# Table of crystals that contain titanium with their maximum zone-centre phonon frequency without LO shift, elastic constant C12 and Poisson's ratio

The table below lists the maximum zone-centre phonon frequency without LO shift, elastic constant C12 and Poisson's ratio of 8 crystals that contain titanium, all calculated with PBE in SIESTA.

| crystal | structure | max. phonon at Γ, no LO shift (cm⁻¹) | C12 (GPa) | Poisson's ratio |
|---|---|---|---|---|
| SrTi2SnO6 | Fm-3m | 795.8 | 112.6 | 0.26 |
| Hf2TiCN2 | P-3m1 | 625.1 | 133.8 | 0.22 |
| HfTiN2 | P4/mmm | 543.1 | 193.1 | 0.24 |
| TiTl2AgF6 | Fm-3m | 468.0 | 19.8 | 0.42 |
| Ti3Sn | Cu3Au type | 239.2 | 107.0 | 0.36 |
| TiZn | CsCl type | 238.4 | 114.9 | 0.35 |
| TiRu | CsCl type | 222.2 | 115.5 | 0.28 |
| TiCo | CsCl type | 217.4 | 122.8 | 0.32 |

The Poisson's ratio ranges from 0.22 for Hf2TiCN2 up to 0.42 for TiTl2AgF6. As a rule, a higher elastic constant C12 goes along with a lower Poisson's ratio in this table, though it doesn't hold for every pair. TiCo doesn't fit that tendency. Its elastic constant C12 is higher than that of SrTi2SnO6 (122.8 GPa against 112.6 GPa), yet its Poisson's ratio is higher (0.32 against 0.26).